**Computed values of minimum direct gap and density for crystals of space group P3m1**

Below are 10 crystals of space group P3m1 with their minimum direct gap and density. All values are calculated, with r2SCAN-L in VASP 6.6.1.

```
crystal    minimum direct gap (eV)  density (g/cm³)
MgHfN2                        3.49              7.8
Zr2HfSiC4                     1.41              6.1
HfTi2SiC4                     1.02              5.6
Cd3TeS2                       0.19              5.1
Zn3TeS2                       0.58              4.8
MgZrN2                        3.13              4.7
Al2InAs3                      1.14              4.4
Al2GaAs3                      1.41              4.2
Al2BAs3                       0.57              4.0
MgTiN2                        1.90              3.8
```

In these data the minimum direct gap shows no clear dependence on the density. In this table the largest minimum direct gap belongs to MgHfN2, with 3.49 eV, and the smallest minimum direct gap to Cd3TeS2, with 0.19 eV. For MgTiN2 1.90 eV, MgZrN2 3.13 eV, MgHfN2 3.49 eV, I find the minimum direct gap rising with each step down the group. Separating out the 3 crystals that contain magnesium gives a mean minimum direct gap of 2.84 eV for them and 0.90 eV for the rest.